## Computed density of states near the Fermi level and work function for films with (001) faces

So we have 11 films with (001) faces. For each, the table shows the density of states near the Fermi level and work function, calculated with LDA. The code was VASP. Before these runs, the structures had already been relaxed, using PBEsol.

| crystal | crystal structure | film | DOS within 0.2 eV of the Fermi level (states/eV per atom) | work function (eV) |
|---|---|---|---|---|
| Co(001) | fcc | 19.1 Å | 1.251 | 5.06 |
| TiSiGe(001) | C2/c | 4.3 Å | 0.801 | 4.18 |
| NiPd3(001) | C2/c | 6.6 Å | 1.914 | 5.54 |
| ReTe2(001) | – | 13 Å, Te at the surface | 0.610 | 4.80 |
| Ti2N(001) | rutile | 4.5 Å | 1.090 | 3.73 |
| LaMg2Ni(001) | Cmcm | 4.1 Å | 0.947 | 3.39 |
| Pt2SiGe(001) | P2_1/c | 3.7 Å | 0.569 | 5.11 |
| NbPS(001) | Immm | 11.9 Å | 0.325 | 5.28 |
| TiSi2(001) | – | 11 Å, Ti at the surface | 0.566 | 3.94 |
| MnGe(001) | P2_13 | 9.4 Å | 0.802 | 4.55 |
| V(001) | bcc | 8.9 Å | 1.069 | 4.03 |

For the work function, the two ends are NiPd3(001) at 5.54 eV and LaMg2Ni(001) at 3.39 eV. What about the density of states near the Fermi level and the work function? In this table I don't see a clear link between them. Now group them. Crystals that contain titanium: 3 of them, mean work function 3.95 eV. All the others: mean work function 4.72 eV.